### Calculated formation energy, mean nearest-neighbour distance and refractive index for crystals of three elements

Here are 8 crystals of three elements with their formation energy, mean nearest-neighbour distance and refractive index. These values come from r2SCAN+D4 calculations run in the unnamed plane-wave code.

```
crystal  structure  formation energy (eV/atom)  mean nearest-neighbour distance (Å)  long-wavelength refractive index
Be4SO3       P-43m                      -2.303                                 1.75                              1.91
BaSrO4        Cmmm                      -2.101                                 1.87                              1.80
Be4S3O       P-43m                      -1.541                                 1.88                              2.20
SrBi2O6      P-31m                      -1.539                                 2.16                              2.01
LaInO3        R-3c                      -2.815                                 2.18                              2.12
AlCuS2    P6_3/mmc                      -0.894                                 2.20                              2.51
LiAlS2    P6_3/mmc                      -1.278                                 2.29                              2.13
LiGaS2       I-42d                      -1.253                                 2.31                              2.14
```

If you sort by mean nearest-neighbour distance, LiGaS2 comes out on top with 2.31 Å and Be4SO3 at the bottom with 1.75 Å. Looking down the columns, crystals with a larger mean nearest-neighbour distance usually also show a higher formation energy. For LaInO3 and BaSrO4, the mean nearest-neighbour distance is 2.18 Å and 1.87 Å, and the formation energy is -2.815 eV/atom and -2.101 eV/atom. Here the crystal with the larger mean nearest-neighbour distance has the lower formation energy, against the tendency. Although LaInO3 and AlCuS2 nearly match in mean nearest-neighbour distance (2.18 Å, 2.20 Å), their formation energy values of -2.815 eV/atom and -0.894 eV/atom are clearly apart.